Elastic constant C44, Young's modulus and mean nearest-neighbour distance of crystals of space group Fm-3m

The following 16 crystals of space group Fm-3m were calculated with SevenNet-0 in SevenNet 0.13.0, and the table reports their elastic constant C44, Young's modulus and mean nearest-neighbour distance.

```
crystal,C44 (GPa),Young's modulus (GPa),mean nearest-neighbour distance (Å)
TaAlPb2O6,96.99,211,2.1261
Na2LiAlF6,34.37,77,2.0189
BaSrHf2O6,87.03,246,2.2589
BaCaZr2O6,73.48,219,2.2796
Ag2SiF6,5.67,16,1.9601
Sr6SnPbO2,22.84,52,2.8164
Ba6SnPbO2,17.00,42,2.9989
Sr2CuTeO6,65.30,95,2.1392
Ba2HfTaO6,61.71,190,2.2395
Sr2InPO6,96.75,228,1.9936
CaTi2SnO6,83.72,226,2.1226
Li3Sb,28.58,40,2.8339
La2AlRuO6,42.84,129,2.0714
KSbF6,0.55,3,2.0099
BaTi2SnO6,95.80,227,2.1615
Ca6SnO8,61.52,147,2.2754
```

There is a general tendency for the elastic constant C44 to increase along with the Young's modulus, with some departures from it. One departure concerns BaSrHf2O6 and TaAlPb2O6. The Young's modulus is 246 GPa for BaSrHf2O6 and 211 GPa for TaAlPb2O6, while the elastic constant C44 is 87.03 GPa and 96.99 GPa respectively, so the elastic constant C44 of BaSrHf2O6 is lower despite the higher Young's modulus. The elastic constant C44 is highest for TaAlPb2O6 and lowest for KSbF6, with values of 96.99 GPa and 0.55 GPa respectively.